For 10 crystals that contain oxygen, we calculate the minimum direct gaps with LAK, running the calculations in VASP, and collect the results in the table below. We take the structures as relaxed with r2SCAN and do not relax them again. Unlike the other columns, the mean atomic mass needs no calculation beyond the formula itself.

| crystal | structure | minimum direct gap (eV) | mean atomic mass (u) |
|---|---|---|---|
| TiWO5 | Pmm2 | 0.976 | 44.53 |
| HfMoN2O2 | C2/m | 1.373 | 55.74 |
| V2MoO8 | Cmm2 | 1.839 | 29.62 |
| KLiNb2O6 | R3m | 2.364 | 32.78 |
| TaSbO5 | I4mm | 2.467 | 54.67 |
| NaLiTa2O6 | Amm2 | 3.663 | 48.78 |
| TiO2 | P6_222 | 4.125 | 26.62 |
| Lu2ScAlO6 | I4/m | 4.242 | 51.79 |
| KLaHf2O6 | Amm2 | 4.560 | 63.10 |
| Mg3Hf2O7 | Cmc2_1 | 5.510 | 45.16 |

The largest minimum direct gap belongs to Mg3Hf2O7 (5.510 eV) and the smallest to TiWO5 (0.976 eV). We find no obvious pattern linking the mean atomic mass to the minimum direct gap across the table. Similar mean atomic masses do not guarantee similar minimum direct gaps. TiWO5 has 44.53 u and 0.976 eV, while Mg3Hf2O7 has 45.16 u and 5.510 eV.